Values of volume per atom, maximum zone-centre phonon frequency without LO shift and electronic permittivity for a set of crystals that contain barium

Each row of the table is one of 6 crystals that contain barium. The volume per atom, maximum zone-centre phonon frequency without LO shift and electronic permittivity are given for each. The calculations used PBEsol and were run in VASP 6.6.1.

```
crystal             volume per atom (Å³)  max. phonon at Γ, no LO shift (cm⁻¹)  electronic relative permittivity
BaSrHf2O6 (Imm2)                   13.86                                 815.9                             4.586
BaCaTi2O6 (Fm-3m)                  12.04                                 803.5                             6.564
Ba2HfTiO6 (P4/mmm)                 13.48                                 759.7                             5.598
Ba2AlSbO6 (Fm-3m)                  12.55                                 722.0                             4.539
Ba2HfO4 (I4/mmm)                   16.49                                 544.1                             4.456
BaTiO3 (P4mm)                      12.66                                 523.4                             6.202
```

Now compare electronic permittivity and volume per atom. Crystals with a higher electronic permittivity mostly have a smaller volume per atom. This is a tendency, not a strict rule. Not every pair follows the trend. For Ba2HfTiO6 the electronic permittivity is 5.598 and the volume per atom is 13.48 Å³. For Ba2AlSbO6 they are 4.539 and 12.55 Å³. So Ba2HfTiO6 has the higher electronic permittivity, but its volume per atom is larger. Which crystal has the highest electronic permittivity? It is BaCaTi2O6, at 6.564. The lowest belongs to Ba2HfO4, at 4.456.